The table below lists the volume per atom, net spin moment per atom, density and lattice parameter c of 8 crystals of space group P6_3/mmc that contain tin, all calculated with PBEsol in VASP.

```
crystal  volume per atom (Å³)  net moment per atom (μB)  density (g/cm³)  c (Å)
Co2Sn                    13.2                       0.4             9.90   5.13
FeMoSn                   15.3                       0.0             9.79   5.32
MnCoSn                   14.0                       1.1             9.18   5.25
Fe3Sn                    13.2                       1.6             9.01   4.25
MnFeSn                   14.2                       1.4             8.95   5.26
MnNiSn                   14.4                       1.1             8.95   5.36
Mn3Sn                    13.2                       1.2             8.89   4.25
Mn2Sn                    15.2                       1.9             8.33   5.37
```

Comparing the columns, crystals with a higher density mostly have a smaller net spin moment per atom. A departure from this is found for Fe3Sn and Mn3Sn. Although the density of Fe3Sn is higher (9.01 g/cm³ versus 8.89 g/cm³), its net spin moment per atom is larger (1.6 μB versus 1.2 μB). Reading down the net spin moment per atom column, Mn2Sn has the largest value at 1.9 μB, and FeMoSn has the smallest at 0.0 μB.